## Calculated mean nearest-neighbour distance, formation energy and elastic constant C44 of crystals of space group R3m

Consider 9 crystals of space group R3m. For each of them, mean nearest-neighbour distance, formation energy and elastic constant C44 were calculated with SevenNet-0, using SevenNet, and the results are collected in the table.

| crystal | mean nearest-neighbour distance (Å) | formation energy (eV/atom) | C44 (GPa) |
|---|---|---|---|
| Mg2Zn5CdO8 | 2.01 | −1.687 | 28 |
| Sc2Al2SiC2 | 2.19 | −0.052 | 24 |
| Zn4HgS5 | 2.37 | −0.651 | 22 |
| V2GeSn | 2.43 | 0.354 | 7 |
| Al3Ga2As5 | 2.48 | −0.439 | 28 |
| KNbS3 | 2.51 | −0.972 | 1 |
| CaInAsSe | 2.74 | −0.921 | 5 |
| AlInBiSb | 2.77 | −0.031 | 10 |
| K2Ba3Sr3 | 4.17 | 0.084 | 5 |

Averaged over the 3 crystals that contain aluminium, the elastic constant C44 comes to 21 GPa, compared with 11 GPa for the rest. Elastic constant C44 and mean nearest-neighbour distance tend to move in opposite directions here, a higher elastic constant C44 mostly coming with a smaller mean nearest-neighbour distance. Against the tendency, Al3Ga2As5 combines a higher elastic constant C44 than Zn4HgS5 (28 GPa against 22 GPa) with a mean nearest-neighbour distance that is larger (2.48 Å against 2.37 Å).